A comparison of minimum direct gap, density, effective electron mass and lattice parameter a in crystals of space group P4mm that contain oxygen

This table reports calculated minimum direct gap, density, effective electron mass and lattice parameter a for 10 crystals of space group P4mm that contain oxygen. All values come from r2SCAN+rVV10 calculations performed in the unnamed plane-wave code.

```
crystal	minimum direct gap (eV)	density (g/cm³)	electron mass (mₑ)	a (Å)
LaBiI2O2	2.292	6.9	0.3	4.078
Sr2ZrPbO6	1.865	6.5	0.3	4.172
Sr2ZrSnO6	3.840	5.8	0.3	4.104
CdPbO2	0.934	8.3	0.4	4.211
ZnCdSn2O4	1.349	6.7	0.4	3.902
Ba2TiPbO6	2.046	7.3	0.4	5.793
ZrCdBr2O2	2.104	5.8	0.4	3.676
TiSnPb2O6	2.786	8.6	0.5	5.619
ZnSnO2	2.179	5.4	0.5	3.820
ZnPbO2	2.099	7.9	0.7	3.954
```

In the majority of cases, the crystals of larger lattice parameter a are also those of higher density. An exception is Sr2ZrPbO6. Its lattice parameter a (4.172 Å) is larger than that of ZnPbO2 (3.954 Å), yet its density, 6.5 g/cm³, is lower than the 7.9 g/cm³ of ZnPbO2. Sr2ZrPbO6 and CdPbO2 have nearly the same lattice parameter a (4.172 Å and 4.211 Å), yet their density values differ clearly, at 6.5 g/cm³ against 8.3 g/cm³.